**Formation energy and elastic constant C13 of crystals of space group P-3m1 that contain carbon**

The formation energy and elastic constant C13 given below for 19 crystals of space group P-3m1 that contain carbon come from calculations with PET-OMAD-S in UPET 0.3.1.

| crystal | formation energy (eV/atom) | C13 (GPa) |
|---|---|---|
| HfTa5C6 | -0.76 | 214.99 |
| K2PtC2 | -0.03 | 9.22 |
| ZrMo3C2N2 | -0.35 | 209.90 |
| Ta2NbC3 | -0.67 | 226.33 |
| Si2C | 1.02 | 165.12 |
| ZrTa5C6 | -0.76 | 211.90 |
| Ti2VC3 | -0.82 | 158.20 |
| Zr3CN2 | -1.67 | 150.35 |
| Zr2VC3 | -0.74 | 144.23 |
| La3C2I | -0.41 | 54.14 |
| Sc3C2Cl | -1.07 | 43.91 |
| Hf3CN2 | -1.69 | 161.92 |
| TiTa5C6 | -0.75 | 214.76 |
| HfTi2C2N | -1.29 | 140.90 |
| Lu2MgC2 | 0.05 | 90.03 |
| Ta5NbC6 | -0.68 | 229.17 |
| Ta2Nb4C3 | -0.58 | 127.10 |
| Sc3C2I | -0.79 | 43.17 |
| NbPbC2 | 0.77 | 17.50 |

Within this table, the elastic constant C13 and the formation energy show no clear relation to each other. For the 4 crystals that contain nitrogen, the mean formation energy comes to -1.25 eV/atom, and for the rest it comes to -0.41 eV/atom. Si2C and Hf3CN2 differ little in elastic constant C13, at 165.12 GPa and 161.92 GPa, but clearly in formation energy, at 1.02 eV/atom and -1.69 eV/atom.